For this entry we calculated the refractive index and formation energy of 9 crystals that contain sulfur, using PBEsol as implemented in VASP 6.6.1.

| crystal | long-wavelength refractive index | formation energy (eV/atom) |
|---|---|---|
| Sr3PbS4 (Pm-3m) | 2.78 | -1.79 |
| GaPSe2S2 (C2) | 2.62 | -0.34 |
| LiYS2 (R-3m) | 2.49 | -1.91 |
| MgCd3SeS3 (R3m) | 2.43 | -0.79 |
| AlAgSiS4 (I-4) | 2.39 | -0.72 |
| MgZnSeS (Cc) | 2.33 | -1.01 |
| PbSO3 (P2_1/m) | 2.14 | -1.39 |
| Na4SeS (P4/mmm) | 1.94 | -1.05 |
| Na2MgSeS (I2_12_12_1) | 1.93 | -1.08 |

In this table, the formation energy and the refractive index show no clear relation to each other. The formation energy ranges from -1.91 eV/atom for LiYS2 up to -0.34 eV/atom for GaPSe2S2.